Computed net spin moments per atom of crystals that contain calcium

We calculate the net spin moments per atom of 6 crystals that contain calcium with PBEsol in VASP and collect the values in the table below. The structures come from a prior relaxation with PBE. Unlike the other columns, the mean atomic mass follows directly from the formula.

```
crystal	net moment per atom (μB)	mean atomic mass (u)
BaCaMn2O6 (P4/mmm)	0.60	38
Ca4Mn2Al2O11 (P4/mmm)	0.32	26
Ba2Ca2TiRuO8 (Amm2)	0.14	45
CaIrO3 (Cmcm)	0.13	56
BaCaRuO4 (I4mm)	0.09	49
CaCdCoAs2 (I-4m2)	0.00	72
```

BaCaMn2O6 has the largest net spin moment per atom in the table, 0.60 μB, and CaCdCoAs2 the smallest, 0.00 μB. Crystals with a larger net spin moment per atom mostly have a lower mean atomic mass. BaCaMn2O6 breaks the pattern relative to Ca4Mn2Al2O11. Its net spin moment per atom is larger (0.60 μB against 0.32 μB), and still its mean atomic mass is higher (38 u against 26 u).